Calculated minimum direct gap and surface energy of films with (11-20) faces

The minimum direct gap and surface energy given here for 9 films with (11-20) faces were obtained by calculation, with PBE+D4 as the method and CP2K 2026.2 as the code.

| crystal | crystal structure | film | minimum direct gap (eV) | surface energy (J/m²) |
|---|---|---|---|---|
| GaInSbN(11-20) | P3m1 | 7.8 Å | 0.4 | 0.388 |
| AlGaInAs3(11-20) | P3m1 | 8.2 Å | 1.2 | 0.746 |
| Cd2HgSeS2(11-20) | P3m1 | 6.3 Å | 1.4 | 0.469 |
| CdSe(11-20) | wurtzite | 10.8 Å | 1.4 | 0.410 |
| BP(11-20) | wurtzite | 8.0 Å | 1.7 | 2.129 |
| ZnCdTe2(11-20) | P3m1 | 9.0 Å | 1.9 | 0.319 |
| Li4SeS(11-20) | R-3m | 4.2 Å | 3.3 | 0.569 |
| KBrO3(11-20) | R3m | 11.8 Å | 3.7 | 0.234 |
| CaCdF4(11-20) | R-3m | 7.6 Å | 3.9 | 0.680 |

Looking at the minimum direct gap column, CaCdF4(11-20) stands at the top with 3.9 eV, whereas GaInSbN(11-20), at 0.4 eV, has the smallest minimum direct gap of the table. In this table, minimum direct gap and surface energy show no clear relation to each other.